Volume per atom, refractive index at 589 nm, median optical transition energy and formation energy of crystals of two elements

This table contains 6 crystals of two elements. Their volume per atom, refractive index at 589 nm, median optical transition energy and formation energy were computed with r2SCAN in VASP 6.6.1.

| crystal | structure | volume per atom (Å³) | refractive index at 589 nm | median optical transition energy (eV) | formation energy (eV/atom) |
|---|---|---|---|---|---|
| MgAs4 | P2_1/c | 23.4 | 4.150 | 3.9 | −0.3105 |
| WO3 | P4/ncc | 13.6 | 3.024 | 5.1 | −2.3066 |
| CdTe | P3_121 | 31.5 | 3.740 | 3.7 | −0.4664 |
| PbSe2 | Pbcn | 31.4 | 3.620 | 2.8 | −0.3448 |
| PbTe | NiAs type | 35.5 | 6.304 | 2.7 | −0.4725 |
| MgP4 | P2_1/c | 19.6 | 3.553 | 4.8 | −0.4009 |

A general tendency is observed for the volume per atom and the refractive index at 589 nm to rise together. The tendency is not followed by CdTe and MgAs4. Although the volume per atom of CdTe is larger (31.5 Å³ against 23.4 Å³), its refractive index at 589 nm is lower than that of MgAs4 (3.740 against 4.150). The highest refractive index at 589 nm in the table is found for PbTe (6.304), the lowest for WO3 (3.024).